## Crystals that contain chromium: computed density and mean nearest-neighbour distance

For 8 crystals that contain chromium, the density and mean nearest-neighbour distance were obtained from CHGNet 0.3.0 calculations carried out in the chgnet package, and the results are compiled below. The mean atomic mass is not a calculated result but follows directly from the chemical formula.

```
crystal   structure  mean atomic mass (u)  density (g/cm³)  mean nearest-neighbour distance (Å)
CrTe      NiAs type                 89.80              6.4                                 2.86
CrO2         P4_2nm                 28.00              4.6                                 1.90
Cr3O          P-31c                 43.00              7.1                                 2.00
Ti3CrCN3         Cm                 31.20              5.5                                 2.08
KLaCrO4        I4mm                 42.00              5.0                                 2.10
CrSi2        P6_222                 36.06              5.0                                 2.46
Cr2S3O3        Cmmm                 31.02              3.1                                 2.01
CrSO6        P4/mmm                 22.51              3.3                                 1.68
```

The highest density is found for Cr3O (7.1 g/cm³), the lowest for Cr2S3O3 (3.1 g/cm³). A broad positive correlation between mean atomic mass and density is observed, with a higher mean atomic mass mostly going together with a higher density. This tendency is not followed by KLaCrO4 and Ti3CrCN3. Although the mean atomic mass of KLaCrO4 is higher (42.00 u against 31.20 u), its density of 5.0 g/cm³ is lower than the 5.5 g/cm³ of Ti3CrCN3. Although the atoms of KLaCrO4 are heavier than those of Ti3CrCN3, a lower density is obtained for KLaCrO4, because they take up more room (13.86 Å³ against 9.44 Å³ per atom). Ti3CrCN3 and Cr2S3O3 have nearly the same mean atomic mass (31.20 u and 31.02 u) but clearly different densities (5.5 g/cm³ and 3.1 g/cm³).